# Calculated band gaps of crystals of space group Cm

The following table presents calculated values of the band gaps for 17 crystals of space group Cm. The calculations were performed in VASP with HSE06. The calculations were performed on crystal structures that had first been relaxed with r2SCAN+D3(BJ). The mean atomic mass requires no calculation. It is obtained from the formula of each crystal.

```
crystal        mean atomic mass (u)  band gap (eV)
TiSn3SeS7                      58.9          1.205
BiSb2AsS6                      72.0          1.458
Mo4Se5S3                       72.9          1.413
Sc2Te2S                        75.4          0.666
SnSeS                          76.6          1.475
Hf2TiSe3S3                     82.0          0.925
GaSb3Te2SeS3                   86.5          0.798
Sn3Se5S                        87.0          1.415
GaSb3Te2Se2S2                  91.2          0.810
GaSb3Te2Se3S                   95.9          0.761
ScSb3Te2Se4                    98.1          0.973
WMoSe4                         99.3          1.448
GaSb3Te2Se4                   100.6          0.528
Sb4Te3Se2S                    106.0          0.359
GeSnBi4Se8                    118.5          0.229
Sb4Te5Se                      120.4          0.362
Tl2Pt4Bi3I3                   183.1          0.289
```

In most cases, a larger band gap is accompanied by a lower mean atomic mass. WMoSe4 departs from this tendency: its band gap is larger than that of Sc2Te2S (1.448 eV against 0.666 eV), yet its mean atomic mass is higher (99.3 u against 75.4 u). Another case of this kind concerns SnSeS and TiSn3SeS7. Of the two, SnSeS has the larger band gap, 1.475 eV as opposed to 1.205 eV, whereas its mean atomic mass is higher: 76.6 u against 58.9 u for TiSn3SeS7. The band gap ranges from 0.229 eV for GeSnBi4Se8 to 1.475 eV for SnSeS. A mean band gap of 0.657 eV is found for the 8 crystals that contain tellurium, compared with 1.095 eV for the rest of the table. Some of the crystals considered here exist only on paper, and calculations of this kind cannot reveal which of them can be made.